For 8 point defects in crystals that contain aluminium, the substitution energy and density of states near the Fermi level were calculated with LDA, using the unnamed code, and are collected in the table.

| crystal | crystal structure | defect | substitution energy (eV) | DOS within 0.4 eV of the Fermi level (states/eV per atom) |
|---|---|---|---|---|
| Al6CuIrMo | I4mm | Au-doped, cell of 36 atoms | -0.805 | 0.447 |
| Al4RhRu3 | Im-3m | Pt-doped, cell of 32 atoms | -0.352 | 0.610 |
| Al5Ag | P2/m | B-doped, cell of 36 atoms | 1.835 | 0.348 |
| MgSc4Al2Cd | R-3m | Li-doped, cell of 32 atoms | 0.208 | 0.714 |
| HfAl3 | I4/mmm | Ta-doped, cell of 40 atoms | 0.745 | 0.282 |
| Ti5Al2C3 | R-3m | Mg-doped, cell of 40 atoms | 3.812 | 0.338 |
| Al2Ga4PN5 | P3m1 | Zn-doped, cell of 48 atoms | 1.960 | 0.043 |
| Al4CuPt | R-3m | Cd-doped, cell of 24 atoms | 1.199 | 0.345 |

The density of states near the Fermi level is highest for Li-doped MgSc4Al2Cd and lowest for Zn-doped Al2Ga4PN5, with values of 0.714 states/eV per atom and 0.043 states/eV per atom respectively. Where the substitution energy is higher, the density of states near the Fermi level is usually lower. One exception is given by B-doped Al5Ag and Ta-doped HfAl3, with values of substitution energy of 1.835 eV and 0.745 eV and values of density of states near the Fermi level of 0.348 states/eV per atom and 0.282 states/eV per atom. Here the crystal with the higher substitution energy, B-doped Al5Ag, has the higher density of states near the Fermi level. The defect energies refer to the pure elements as the source and sink of exchanged atoms. The defects are neutral.